For 12 crystals that contain aluminium, the table shows the minimum direct gaps. These were obtained from LAK calculations in VASP. The crystal structures had been relaxed with PBEsol before these calculations. The column with the mean atomic mass is not a computed result. It is derived from the formula. These calculations do not show whether all of these crystals can be made. Some exist only on paper.

```
crystal             mean atomic mass (u)  minimum direct gap (eV)
Al2PN (R3m)                        24.74                    0.146
YScAlN3 (Amm2)                     33.81                    1.063
Sc3AlInN5 (I4mm)                   34.67                    0.974
Al2InN3 (Immm)                     35.13                    3.654
Sc2AlInN4 (R-3m)                   35.97                    2.805
ScAl2BiO6 (R3)                     40.39                    3.759
AlIn2N3 (C2/c)                     49.77                    2.062
Al3Ga2Sb2As3 (R3m)                 68.87                    0.318
AlInAs2 (P-4m2)                    72.91                    1.593
AlIn2SbP2 (Imm2)                   73.39                    1.076
AlSb (zinc blende)                 74.37                    2.322
AlIn4As3P2 (C2)                    77.30                    1.448
```

Knowing the mean atomic mass of a crystal here says little about its minimum direct gap. Of all crystals in the table, ScAl2BiO6 has the largest minimum direct gap, at 3.759 eV. The smallest minimum direct gap belongs to Al2PN, at 0.146 eV. The 3 crystals that contain phosphorus have a mean minimum direct gap of 0.890 eV. For the others, the mean is 2.061 eV. Sc3AlInN5 and Al2InN3 are close in mean atomic mass (34.67 u, 35.13 u). They differ clearly in minimum direct gap (0.974 eV, 3.654 eV).